This table contains band gap, electron affinity and surface energy of 11 films that contain lithium. The values come from PBEsol calculations run in VASP.

\begin{tabular}{lrrrrr}
\hline
crystal & crystal structure & film & band gap (eV) & electron affinity (eV) & surface energy (J/m²) \\
\hline
LiTaO3(100) & Cmcm & 9.9 Å & 3.4 & 4.314 & 0.20 \\
Li2ScBiS4(010) & C2/m & 5.7 Å & 0.7 & 4.270 & 0.89 \\
LiC(010) & Immm & 21.7 Å & 2.5 & 3.678 & 0.93 \\
Li3AlGa2O6(010) & C2/m & 4.3 Å & 2.1 & 3.310 & 1.78 \\
LiAlF4(110) & P-43m & 8.8 Å & 6.6 & 3.034 & 0.29 \\
CaLiAlF6(11-20) & P312 & 10.0 Å & 6.3 & 2.209 & 0.74 \\
NaLi5P2(11-20) & P3m1 & 4.3 Å & 0.7 & 2.197 & 0.54 \\
Li2S(110) & antifluorite & 16.0 Å & 3.4 & 2.011 & 0.57 \\
Li3N(10-10) & P6/mmm & 15.6 Å & 0.9 & 1.872 & 0.56 \\
NaLi2H3(10-10) & P-3m1 & 10.5 Å & 2.2 & 1.337 & 0.76 \\
RbNaLi2O2(100) & Pmn2\_1 & 5.2 Å & 1.4 & 1.290 & 0.42 \\
\hline
\end{tabular}

Band gap and electron affinity show no consistent connection in these data. The electron affinity ranges from 1.290 eV for RbNaLi2O2(100) to 4.314 eV for LiTaO3(100).